Below are substitution energy, change in volume per atom and distance to the site's neighbours of 16 point defects in crystals that contain niobium. All values were calculated in SevenNet with SevenNet-l3i5.

| crystal | crystal structure | defect | substitution energy (eV) | change in volume (%) | mean distance to neighbours (Å) |
|---|---|---|---|---|---|
| NbRuO4 | Cmmm | Cl-doped, cell of 24 atoms | 2.733 | 3.4 | 2.422 |
| Nb3Ge | Pm-3n | Bi-doped, cell of 32 atoms | 1.557 | 1.8 | 2.998 |
| Nb2PC | P6_3/mmc | B-doped, cell of 32 atoms | −0.102 | 0.5 | 2.304 |
| NbSiC2 | P3m1 | Ta-doped, cell of 36 atoms | −0.248 | 0.0 | 2.088 |
| HfNbCN | P3m1 | H-doped, cell of 36 atoms | 2.220 | 0.1 | 2.323 |
| Hf5NbCN5 | P3m1 | Ti-doped, cell of 36 atoms | 0.277 | −0.3 | 2.291 |
| BaNb4O6 | P4/mmm | Ca-doped, cell of 44 atoms | 0.670 | −0.5 | 2.940 |
| NbPbO3 | cubic perovskite | Ga-doped, cell of 40 atoms | −0.013 | −0.6 | 2.956 |
| Nb3AlCN3 | Pmm2 | B-doped, cell of 32 atoms | −0.020 | 0.7 | 2.173 |
| Nb3Pt | Pm-3n | Pd-doped, cell of 32 atoms | 0.898 | 0.0 | 2.922 |
| TaNbN2 | P-6m2 | C-doped, cell of 48 atoms | 0.997 | 0.2 | 2.203 |
| Nb2BiSbS4 | P-3m1 | P-doped, cell of 32 atoms | 0.751 | 0.7 | 2.494 |
| LiNbO2 | P6_3/mmc | Se-doped, cell of 32 atoms | 4.752 | 10.2 | 2.549 |
| NbO | Pm-3m | C-doped, cell of 24 atoms | 4.222 | 0.8 | 2.112 |
| Ti2NbN3 | I4/mmm | V-doped, cell of 30 atoms | −0.333 | −1.5 | 2.090 |
| NbAlRu2 | Heusler | Zn-doped, cell of 32 atoms | 1.470 | 0.0 | 2.717 |

In most cases a crystal with a higher substitution energy also has a larger change in volume per atom. Zn-doped NbAlRu2 is an exception: its substitution energy is higher than that of B-doped Nb3AlCN3 (1.470 eV against −0.020 eV), yet its change in volume per atom is smaller (0.0 % against 0.7 %). At 10.2 %, the change in volume per atom of Se-doped LiNbO2 is the largest change in volume per atom in the table. At −1.5 %, that of V-doped Ti2NbN3 is the smallest change in volume per atom. For the 5 crystals that contain oxygen, the change in volume per atom averages 2.7 %. The remaining crystals average 0.2 %. Defect energies are for neutral defects, with atoms exchanged with the pure elements.